VASP 6.6.1 calculations with PBE+D3(BJ) gave the defect formation energy and maximum shift of a host atom of the 7 point defects in crystals that contain molybdenum set out in the table.

| crystal | crystal structure | defect | defect formation energy (eV) | max. shift of a host atom (Å) |
|---|---|---|---|---|
| W3MoSe8 | P-6m2 | Se vacancy (site 1 of 4), cell of 35 atoms | 3.156 | 0.09 |
| Mo2Se3S | P3m1 | F interstitial, cell of 25 atoms | -0.294 | 0.98 |
| TiMoSe2S2 | P3m1 | Mo vacancy, cell of 23 atoms | 5.483 | 0.44 |
| TaMoSe2S2 | P3m1 | Se-on-S antisite (next to 3 Mo), cell of 24 atoms | 0.402 | 0.03 |
| Mo2SeS3 | P3m1 | S vacancy (site 2 of 3), cell of 23 atoms | 3.429 | 0.04 |
| W3MoSe6S2 | P3m1 | Se vacancy (site 3 of 6), cell of 35 atoms | 3.000 | 0.09 |
| Mo2TeSeS2 | P3m1 | S-on-Mo antisite (next to 3 S and 3 Se), cell of 24 atoms | 5.317 | 0.12 |

The largest maximum shift of a host atom in the table belongs to the F interstitial in Mo2Se3S (0.98 Å), and the smallest to the Se-on-S antisite in TaMoSe2S2 (0.03 Å). In this table there is no clear relation between maximum shift of a host atom and defect formation energy. The defects are neutral, and their energies are for atoms exchanged with the pure elements.